### Table of mean nearest-neighbour distance and band gap for films that contain antimony

For 8 films that contain antimony I computed the mean nearest-neighbour distance and band gap with PBEsol. The calculations were carried out in GPAW, and the table summarizes the results.

```
crystal	crystal structure	film	mean nearest-neighbour distance (Å)	band gap (eV)
In2SbP(11-20)	P3m1	4.4 Å	2.56	1.6
InSb(11-20)	wurtzite	9.2 Å	2.79	1.0
AlGa3SbAs3(010)	Cm	8.2 Å	2.47	0.8
TaGe2Sb(11-20)	R3m	5.5 Å	2.64	0.0
BiSb2(0001)	–	11 Å, Bi at the surface	2.95	0.0
Al5Sb2As3(11-20)	–	9 Å, Sb at the surface	2.59	0.0
In3Sb2P(10-10)	–	12 Å, P at the surface	2.67	0.4
Al2SbP(11-20)	R3m	6.2 Å	2.43	0.0
```

In this set, the mean nearest-neighbour distance is largest for BiSb2(0001) and smallest for Al2SbP(11-20), at 2.95 Å and 2.43 Å respectively. The band gap and the mean nearest-neighbour distance show no consistent relation across these crystals.